# Calculated band gaps of crystals that contain oxygen

For 10 crystals that contain oxygen we have calculated the band gaps with PBE, using CP2K 2026.2, and the results are collected in the following table. All crystal structures were first relaxed with a different method, namely PBEsol, and then used in these calculations. The mean atomic mass in the table is not a result of the calculations. It follows directly from the formula.

| crystal | structure | mean atomic mass (u) | band gap (eV) |
|---|---|---|---|
| HfSnO4 | P2_12_12 | 60.2 | 3.08 |
| HfNb3O8 | Cmmm | 48.8 | 0.00 |
| NaLiZrMoO6 | R3 | 31.3 | 2.45 |
| RuSnPb2O6 | C2/m | 73.0 | 0.00 |
| TiSnO3 | R-3 | 42.9 | 1.16 |
| Sr2TiSnO6 | I4/m | 43.8 | 3.02 |
| Zn2CdO3 | Imm2 | 48.5 | 0.18 |
| NbSnPb2O6 | P4/mmm | 72.2 | 0.00 |
| HfAg2PbO4 | P-3m1 | 83.2 | 0.00 |
| Ca4ZrO6 | R-3c | 31.6 | 3.55 |

It is useful to split the table. The 3 crystals that contain lead average 0.00 eV in band gap, while the others average 1.92 eV. As a broad tendency, the crystals with the larger band gap are those with the lower mean atomic mass, but the tendency admits exceptions. One departure from the rule is found in HfSnO4, whose band gap of 3.08 eV is larger than the 1.16 eV of TiSnO3, while its mean atomic mass of 60.2 u is higher than the 42.9 u of TiSnO3.